# Density of states near the Fermi level, volume per atom, maximum atomic spin moment and Fermi velocity of crystals of three elements

Below are 8 crystals of three elements with their density of states near the Fermi level, volume per atom, maximum atomic spin moment and Fermi velocity. Each value was calculated in Quantum ESPRESSO 7.5 with WC.

```
crystal,structure,DOS within 0.2 eV of the Fermi level (states/eV per atom),volume per atom (Å³),max. spin moment of an atom (μB),mean Fermi velocity (×10⁵ m/s)
AlFe2Mo,Heusler,0.9,12.11,0.456,1.8
HfCoSi,half-Heusler,1.7,15.77,0.175,1.6
AlFe2W,Heusler,0.8,12.20,0.520,1.9
TiAlSb2,P-4m2,0.9,29.82,0.715,1.8
MnPdSb,half-Heusler,0.3,19.27,3.868,7.7
CrAlFe2,Heusler,1.1,11.00,0.995,1.2
MnCuSb,half-Heusler,0.5,17.89,3.840,5.7
VPtSi,half-Heusler,0.8,15.99,0.958,1.7
```

Among these crystals, the maximum atomic spin moment of MnPdSb is largest, at 3.868 μB. The maximum atomic spin moment of HfCoSi is smallest, at 0.175 μB. Crystals with a higher density of states near the Fermi level mostly have a smaller maximum atomic spin moment. There are exceptions.

Compare CrAlFe2 and AlFe2W. CrAlFe2 has the higher density of states near the Fermi level, 1.1 states/eV per atom against 0.8 states/eV per atom. But its maximum atomic spin moment is larger, 0.995 μB against 0.520 μB. The 3 crystals that contain antimony have a mean maximum atomic spin moment of 2.808 μB. The others have a mean of 0.621 μB.